# Distance to the site's neighbours and density of states near the Fermi level for a set of chromium-doped crystals

Calculations with r2SCAN in VASP gave the distance to the site's neighbours and density of states near the Fermi level of 18 chromium-doped crystals, which are collected in this table.

```
crystal   crystal structure                      defect  mean distance to neighbours (Å)  DOS within 0.4 eV of the Fermi level (states/eV per atom)
Ta                      bcc  Cr-doped, cell of 32 atoms                           2.7572                                                       1.22
WMo2              CdI2 type  Cr-doped, cell of 27 atoms                           2.7008                                                       0.58
Ir                      fcc  Cr-doped, cell of 27 atoms                           2.6721                                                       0.83
MnRu2Sb             Heusler  Cr-doped, cell of 32 atoms                           2.6502                                                       0.47
TiVSi4               P2_1/m  Cr-doped, cell of 24 atoms                           2.5709                                                       0.42
AlRu              CsCl type  Cr-doped, cell of 32 atoms                           2.5397                                                       0.70
Ti2MoSi2             P4/mbm  Cr-doped, cell of 30 atoms                           2.5068                                                       0.47
Ni                      fcc  Cr-doped, cell of 27 atoms                           2.4717                                                       1.20
MnGaCo2             Heusler  Cr-doped, cell of 32 atoms                           2.4447                                                       0.81
MoB2                 P6/mmm  Cr-doped, cell of 24 atoms                           2.3775                                                       0.48
WB2                P6_3/mmc  Cr-doped, cell of 48 atoms                           2.2946                                                       0.27
VB2                  P6/mmm  Cr-doped, cell of 24 atoms                           2.2837                                                       0.38
ReB2               P6_3/mmc  Cr-doped, cell of 24 atoms                           2.2097                                                       0.25
WMo2C3                P-6m2  Cr-doped, cell of 24 atoms                           2.1509                                                       0.21
Ni3S4                 Fd-3m  Cr-doped, cell of 28 atoms                           2.1311                                                       0.59
MoN                  P6_3mc  Cr-doped, cell of 32 atoms                           2.1213                                                       0.38
Ba2CoWO6              Fm-3m  Cr-doped, cell of 40 atoms                           2.0446                                                       0.19
IrO2               P4_2/mnm  Cr-doped, cell of 24 atoms                           1.9566                                                       0.40
```

Crystals with a larger distance to the site's neighbours mostly had a higher density of states near the Fermi level as well. One counterexample was Cr-doped WMo2, whose distance to the site's neighbours of 2.7008 Å was larger than that of Cr-doped Ni, at 2.4717 Å. Its density of states near the Fermi level, 0.58 states/eV per atom, was nevertheless lower than the 1.20 states/eV per atom found for Cr-doped Ni. The density of states near the Fermi level ranged from 0.19 states/eV per atom for Cr-doped Ba2CoWO6 to 1.22 states/eV per atom for Cr-doped Ta.